Computed Debye temperature, Young's modulus and Poisson's ratio: crystals of four elements

For this exercise we took 7 crystals of four elements and calculated their Debye temperature, Young's modulus and Poisson's ratio with PET-OMAD-S, using UPET. The results are in the table.

| crystal | elastic Debye temperature (K) | Young's modulus (GPa) | Poisson's ratio |
|---|---|---|---|
| Ba2Mg4SbAs3 (Cm) | 284.70 | 71.8 | 0.2190 |
| Cd2SiGeP4 (I-4) | 342.74 | 92.5 | 0.2977 |
| Al2GaIn3N6 (P31m) | 485.09 | 180.1 | 0.3074 |
| GaIn3As2P2 (R3m) | 268.38 | 74.6 | 0.2951 |
| AlGaBiAs (I2_12_12_1) | 237.75 | 69.2 | 0.2743 |
| BaCa2BiN (P4/mmm) | 285.55 | 87.8 | 0.1832 |
| Zn4TeSeS2 (Pm) | 277.60 | 71.7 | 0.3103 |

The highest Poisson's ratio in the table belonged to Zn4TeSeS2, with 0.3103, and the lowest to BaCa2BiN, with 0.1832. We also compared the Debye temperature with the Poisson's ratio, but in this table the two showed no clear relation.